Data memo: density of states near the Fermi level and work function of films with (11-20) faces

Calculations with PBEsol in CP2K 2026.2 gave the density of states near the Fermi level and work function shown below for 6 films with (11-20) faces. Structural relaxation was done separately, with r2SCAN, prior to these calculations.

```json
[
  {"crystal": "TaSi2C3(11-20)", "crystal structure": "P3m1", "film": "5.6 Å", "DOS within 0.2 eV of the Fermi level (states/eV per atom)": 0.41, "work function (eV)": 4.52},
  {"crystal": "MoSiC2(11-20)", "crystal structure": "R3m", "film": "4.6 Å", "DOS within 0.2 eV of the Fermi level (states/eV per atom)": 0.43, "work function (eV)": 4.75},
  {"crystal": "CuAuSnBi(11-20)", "crystal structure": "P3m1", "film": "8.7 Å", "DOS within 0.2 eV of the Fermi level (states/eV per atom)": 0.44, "work function (eV)": 4.50},
  {"crystal": "Ag3Pd(11-20)", "crystal structure": "P-6m2", "film": "7.0 Å", "DOS within 0.2 eV of the Fermi level (states/eV per atom)": 0.47, "work function (eV)": 4.50},
  {"crystal": "TaNbC2(11-20)", "crystal structure": "R-3m", "film": "7.9 Å", "DOS within 0.2 eV of the Fermi level (states/eV per atom)": 0.47, "work function (eV)": 4.06},
  {"crystal": "SrPdP(11-20)", "crystal structure": "P6_3/mmc", "film": "6.1 Å", "DOS within 0.2 eV of the Fermi level (states/eV per atom)": 0.99, "work function (eV)": 3.37}
]
```

Most crystals with a larger work function show a lower density of states near the Fermi level. The tendency does not hold for MoSiC2(11-20) and TaSi2C3(11-20). Although MoSiC2(11-20) has the larger work function, 4.75 eV against 4.52 eV, its density of states near the Fermi level of 0.43 states/eV per atom is higher than the 0.41 states/eV per atom of TaSi2C3(11-20).